Calculated values of work function and density of states near the Fermi level are given for 15 films with (010) faces. The calculations used rev-vdW-DF2 in CP2K 2026.2. The geometries used were relaxed with PBEsol in advance.

| crystal | crystal structure | film | work function (eV) | DOS within 0.2 eV of the Fermi level (states/eV per atom) |
|---|---|---|---|---|
| Ca2In(010) | Pnma | 5.3 Å | 2.850 | 0.777 |
| Hf2W2N5(010) | C2/m | 4.3 Å | 3.197 | 0.372 |
| TaNb2C3(010) | Immm | 4.4 Å | 3.762 | 0.401 |
| HfTiRuN3(010) | Imm2 | 4.1 Å | 3.970 | 0.721 |
| HfSi(010) | Pnma | 5.6 Å | 4.055 | 0.359 |
| GaIn3Te4(010) | P-1 | 13.9 Å | 4.212 | 0.258 |
| TiSiGe(010) | Fdd2 | 10.8 Å | 4.223 | 0.665 |
| Nb10Bi6As9P5(010) | – | 8 Å, Bi at the surface | 4.367 | 0.510 |
| CuAuSn2(010) | Pnnm | 14.6 Å | 4.449 | 0.399 |
| Al3Ni(010) | C2/m | 8.3 Å | 4.501 | 0.409 |
| CuAg2Sn(010) | P2_1/m | 4.6 Å | 4.545 | 0.516 |
| PdSi(010) | Pnma | 3.5 Å | 4.681 | 0.501 |
| NbWSi2Ge2(010) | Cm | 9.8 Å | 4.704 | 0.506 |
| WMo2(010) | Fmmm | 6.7 Å | 4.965 | 0.903 |
| PdPtSi2(010) | P2_1/m | 7.1 Å | 4.993 | 0.365 |

The work function does not follow the density of states near the Fermi level in any clear way here.